The 9 films that contain aluminium in the table are listed with their minimum direct gap, surface energy and mean nearest-neighbour distance. These were obtained from calculations with PBE in the unnamed plane-wave code.

```
crystal,crystal structure,film,minimum direct gap (eV),surface energy (J/m²),mean nearest-neighbour distance (Å)
Al3GaInAs5(11-20),R3m,6.2 Å,0.510,0.63,2.49
Al5P3N2(11-20),R3m,5.4 Å,0.729,0.71,2.10
Al2PN(11-20),P3m1,7.0 Å,1.521,0.35,1.97
AlAs(110),zinc blende,16.2 Å,1.603,0.71,2.47
GaAlP2(11-20),R3m,11.7 Å,1.702,0.83,2.36
AlInO3(11-20),R3c,7.8 Å,1.719,1.17,1.91
AlGa2P3(010),Imm2,17.5 Å,1.755,0.73,2.37
Al5InN6(10-10),P31m,14.4 Å,2.440,2.06,1.89
Y2ScAlO6(11-20),P-6m2,7.1 Å,3.211,0.98,1.98
```

A larger minimum direct gap generally goes with a higher surface energy. An exception: Al2PN(11-20), with a larger minimum direct gap than Al3GaInAs5(11-20) (1.521 eV against 0.510 eV), has a surface energy of 0.35 J/m², which is lower than the 0.63 J/m² of Al3GaInAs5(11-20). The minimum direct gap ranges from 0.510 eV for Al3GaInAs5(11-20) to 3.211 eV for Y2ScAlO6(11-20).